Calculated values (LDA, VASP 6.6.1) of the densities are tabulated for 17 crystals that contain technetium. Values of mean atomic mass follow directly from the chemical formula.

| crystal | structure | density (g/cm³) | mean atomic mass (u) |
|---|---|---|---|
| Pt3Tc | Cu3Au type | 19.5 | 171 |
| PtTc | WC type | 17.1 | 146 |
| IrTc | CsCl type | 16.9 | 145 |
| ReTc | WC type | 16.7 | 142 |
| AuTc | P4/mmm | 16.3 | 147 |
| TaTc | CsCl type | 15.0 | 139 |
| OsTc3 | P-6m2 | 14.5 | 120 |
| PtTc3 | Cu3Au type | 14.5 | 122 |
| AuTc3 | Cu3Au type | 14.2 | 122 |
| TaTc3 | Cu3Au type | 13.3 | 118 |
| RhTc | WC type | 12.4 | 100 |
| Pd3Tc | Cu3Au type | 12.3 | 104 |
| PdTc | P4/mmm | 12.2 | 102 |
| PdTc3 | Cu3Au type | 12.0 | 99 |
| Tc3Sn | P-6m2 | 11.2 | 102 |
| Tc3Ge | Fm-3m | 11.0 | 91 |
| NbTc | Cmmm | 10.3 | 95 |

Density: maximum for Pt3Tc (19.5 g/cm³), minimum for NbTc (10.3 g/cm³). As a rule, the mean atomic mass rises with the density in this table. IrTc and AuTc run against this. IrTc has the higher density (16.9 g/cm³ against 16.3 g/cm³), but its mean atomic mass, 145 u, is lower than the 147 u of AuTc. Although the atoms of AuTc are heavier on average than those of IrTc, its density is lower. The volume per atom is 15.01 Å³ for AuTc and 14.23 Å³ for IrTc, and since density is mean atomic mass over volume per atom, the larger volume explains the result.

Densities from LDA are usually slightly too high, because the calculated volumes are slightly smaller than measured.